**Calculated density of states near the Fermi level and mean nearest-neighbour distance of single layers**

For 12 single layers, the table lists density of states near the Fermi level and mean nearest-neighbour distance. These are calculated values, obtained with PBEsol in VASP.

<table>
<tr><th>crystal</th><th>DOS within 0.2 eV of the Fermi level (states/eV per atom)</th><th>mean nearest-neighbour distance (Å)</th></tr>
<tr><td>CrWGe2Te6</td><td>0.76</td><td>2.600</td></tr>
<tr><td>Ta2Te3S</td><td>0.69</td><td>2.601</td></tr>
<tr><td>NiSBr</td><td>0.64</td><td>2.274</td></tr>
<tr><td>GeSnPbTe4</td><td>0.52</td><td>2.938</td></tr>
<tr><td>ZrWSeS3</td><td>0.51</td><td>2.457</td></tr>
<tr><td>GaSbTeSe2</td><td>0.34</td><td>2.750</td></tr>
<tr><td>SrHfSe6</td><td>0.32</td><td>2.771</td></tr>
<tr><td>HfSnTe2S2</td><td>0.25</td><td>2.639</td></tr>
<tr><td>La2CIBrN</td><td>0.24</td><td>2.279</td></tr>
<tr><td>Sn2TeSeS2</td><td>0.21</td><td>2.656</td></tr>
<tr><td>GeSeS</td><td>0.16</td><td>2.464</td></tr>
<tr><td>AuC12</td><td>0.10</td><td>1.566</td></tr>
</table>

The density of states near the Fermi level does not follow the mean nearest-neighbour distance in any clear way in this set. Ta2Te3S and HfSnTe2S2 have almost the same mean nearest-neighbour distance (2.601 Å and 2.639 Å), but their density of states near the Fermi level differs clearly (0.69 states/eV per atom against 0.25 states/eV per atom).